I calculated the mean nearest-neighbour distance and lattice parameter c of 6 crystals of space group I-42m that contain oxygen with MS2, using VASP, and put the results in the table below.

| crystal | mean nearest-neighbour distance (Å) | c (Å) |
|---|---|---|
| CaZr2PbO6 | 2.18 | 8.335 |
| KLaTi2O6 | 2.09 | 7.884 |
| SrCaZr2O6 | 2.18 | 8.314 |
| NaLaTi2O6 | 2.06 | 7.823 |
| BaCaZr2O6 | 2.20 | 8.382 |
| KLaZr2O6 | 2.20 | 8.409 |

I see a tendency for a larger mean nearest-neighbour distance to come with a larger lattice parameter c, with a few entries that don't follow it.